The table lists density, formation energy and mean nearest-neighbour distance for 17 crystals of three elements, calculated with r2SCAN+rVV10+SOC in the unnamed code. Mean atomic mass comes from the formula, not from the calculations.

```
crystal              density (g/cm³)  formation energy (eV/atom)  mean nearest-neighbour distance (Å)  mean atomic mass (u)
WMoN2 (P3m1)                  11.004                       -0.21                                1.979                    77
PdPtSi2 (Pmn2_1)              10.050                       -0.60                                2.418                    89
AgPd2Sn (P-6m2)                9.519                       -0.16                                2.684                   110
Mo6BC3 (Amm2)                  9.363                        0.09                                2.260                    62
Zr5AuSn3 (P6_3/mcm)            8.624                       -0.70                                2.899                   112
Cu2AgSn (P-6m2)                8.425                        0.22                                2.527                    88
LaIn2N3 (P-3m1)                7.937                       -0.49                                2.408                    68
Zr4CN3 (I4/mmm)                7.101                       -1.83                                2.289                    52
GaCuTe2 (I-42d)                5.988                       -0.31                                2.576                    97
Cd3Te2Se (I-4m2)               5.731                       -0.57                                2.741                   112
Cd2TeSe (P-4m2)                5.706                       -0.60                                2.701                   108
TlAsF6 (R-3)                   5.667                       -2.34                                1.888                    49
ZnPbS2 (P-6m2)                 5.067                       -0.56                                2.452                    84
Si2Ge3Sn3 (P3m1)               5.007                        0.09                                2.499                    79
Ga3InS4 (P3m1)                 4.148                       -0.79                                2.380                    57
ZnSnS2 (P-6m2)                 3.759                       -0.57                                2.412                    62
CaTiF6 (Fm-3m)                 2.418                       -3.93                                1.914                    25
```

A higher mean atomic mass tends to go with a larger mean nearest-neighbour distance in this set. Counterexample: WMoN2, mean atomic mass 77 u, mean nearest-neighbour distance 1.979 Å, against Ga3InS4, mean atomic mass 57 u, mean nearest-neighbour distance 2.380 Å. The mean atomic mass is higher for WMoN2, the mean nearest-neighbour distance smaller. The mean nearest-neighbour distance ranges from 1.888 Å for TlAsF6 to 2.899 Å for Zr5AuSn3.